We have now completed PBEsol calculations in GPAW 26.7.0 for 16 films with (111) faces, and the table below gives the resulting work function and density of states near the Fermi level for each of them.

| crystal | crystal structure | film | work function (eV) | DOS within 0.2 eV of the Fermi level (states/eV per atom) |
|---|---|---|---|---|
| Pd(111) | fcc | 13.4 Å | 5.369 | 2.2 |
| Sc3Sn(111) | Cu3Au type | 10.3 Å | 3.747 | 1.9 |
| Ti4Ni3Cu2(111) | – | 10 Å, Cu at the surface | 4.865 | 1.1 |
| W(111) | Pm-3n | 5.5 Å | 4.428 | 1.1 |
| Mo(111) | bcc | 6.3 Å | 3.999 | 1.1 |
| LaCeAl6(111) | – | 10 Å, La at the surface | 3.213 | 1.0 |
| CaCd3(111) | Cu3Au type | 10.5 Å | 3.364 | 0.6 |
| CoSi2(111) | fluorite | 6.1 Å | 5.154 | 0.6 |
| IrSn2(111) | fluorite | 7.3 Å | 4.452 | 0.5 |
| In2Au(111) | antifluorite | 11.3 Å | 4.141 | 0.5 |
| NiSi2(111) | fluorite | 6.2 Å | 4.559 | 0.4 |
| TiPt3(111) | Cu3Au type | 13.5 Å | 5.321 | 0.4 |
| In3Ag(111) | – | 9 Å, Ag at the surface | 4.145 | 0.4 |
| Al3Rh(111) | Cu3Au type | 11.1 Å | 4.386 | 0.3 |
| Ag(111) | – | 9 Å, Ag at the surface | 4.666 | 0.3 |
| CuAg(111) | – | 9 Å, Cu at the surface | 4.611 | 0.3 |

The work function ranges from 3.213 eV for LaCeAl6(111) up to 5.369 eV for Pd(111). Within this set, the work function does not follow the density of states near the Fermi level in any recognisable way.